The distance to the site's neighbours and substitution energy of 16 point defects in crystals that contain zinc were computed with VASP, using PBEsol, and are shown in the following table.

```
crystal     crystal structure                      defect  mean distance to neighbours (Å)  substitution energy (eV)
HfZn2GeO6                  R3   V-doped, cell of 40 atoms                            1.935                    -1.459
ZnSnO3                    R-3  Ge-doped, cell of 40 atoms                            1.936                    -0.145
Zn11Ir2                 I-43m  Fe-doped, cell of 26 atoms                            2.587                     0.936
Mg2ZnCoO4                Pmm2  Sb-doped, cell of 32 atoms                            2.254                     1.158
Zn3Cd3TeS5               P3m1  Ga-doped, cell of 36 atoms                            2.434                     1.175
ZnTe              zinc blende  Zr-doped, cell of 32 atoms                            2.802                     1.414
ZnGa2O4                spinel  In-doped, cell of 28 atoms                            2.083                     1.519
Zn6TeSe3S2               P3m1  Sb-doped, cell of 36 atoms                            2.540                     2.338
ZnSnAs2                   R3m   C-doped, cell of 28 atoms                            2.026                     2.735
ZnAg2SiO4                  Pc  Hg-doped, cell of 32 atoms                            2.248                     2.792
Mg2Zn2Se3S               P3m1   P-doped, cell of 32 atoms                            2.441                     3.148
ZnCdO2                   P3m1   N-doped, cell of 32 atoms                            1.969                     4.388
Mg2ZnO3                 P-3m1  Bi-doped, cell of 24 atoms                            2.343                     4.562
Mg3ZnO4                  Pmm2  Cl-doped, cell of 32 atoms                            2.380                     4.572
Mg5ZnO6                  C2/m  In-doped, cell of 24 atoms                            2.241                     5.135
Mg6ZnCdO8              P4/mmm  As-doped, cell of 32 atoms                            2.748                     7.839
```

Of the crystals in the table, As-doped Mg6ZnCdO8 has the highest substitution energy (7.839 eV) and V-doped HfZn2GeO6 the lowest (-1.459 eV). We see no clear connection between the substitution energy and the distance to the site's neighbours of these crystals. Averaged over the 6 crystals that contain magnesium, the substitution energy is 4.402 eV. The remaining crystals give a mean of 1.569 eV.